Computed elastic constant C12, longitudinal speed of sound and entropy at 298 K for crystals that contain calcium

We ran PBEsol in VASP 6.6.1 on 10 crystals that contain calcium. What came out is the elastic constant C12, longitudinal speed of sound and entropy at 298 K you see in the table.

\begin{tabular}{lrrrr}
\hline
crystal & structure & C12 (GPa) & longitudinal speed of sound (km/s) & entropy at 298 K (J/(K·mol of atoms)) \\
\hline
Ca2ZnN2 & I4/mmm & 35.37 & 6.43 & 22.95 \\
CaRu2Ge2 & I4/mmm & 70.19 & 5.07 & 31.47 \\
Ca2Ge & antifluorite & 14.66 & 5.01 & 36.00 \\
CaWO4 & I4\_1/amd & 36.69 & 4.65 & 23.86 \\
Ca3Bi2 & P-3m1 & 26.71 & 3.13 & 43.81 \\
Ca2PI & R-3m & 21.34 & 4.43 & 36.18 \\
CaZnC2O6 & R-3 & 90.54 & 6.68 & 17.39 \\
Ca2RuH6 & Fm-3m & 27.01 & 5.90 & 11.99 \\
CaPt5 & P6/mmm & 131.65 & 4.40 & 41.35 \\
CaBe2As2 & P-3m1 & 32.35 & 5.91 & 24.21 \\
\hline
\end{tabular}

Which crystal has the highest longitudinal speed of sound? That's CaZnC2O6, at 6.68 km/s. The lowest belongs to Ca3Bi2, at 3.13 km/s. Put the longitudinal speed of sound next to the entropy at 298 K. Mostly, when one goes up, the other goes down. But look at Ca2ZnN2 and Ca2RuH6. Ca2ZnN2 has the higher longitudinal speed of sound, 6.43 km/s against 5.90 km/s. Yet its entropy at 298 K is higher: 22.95 J/(K·mol of atoms) against 11.99 J/(K·mol of atoms).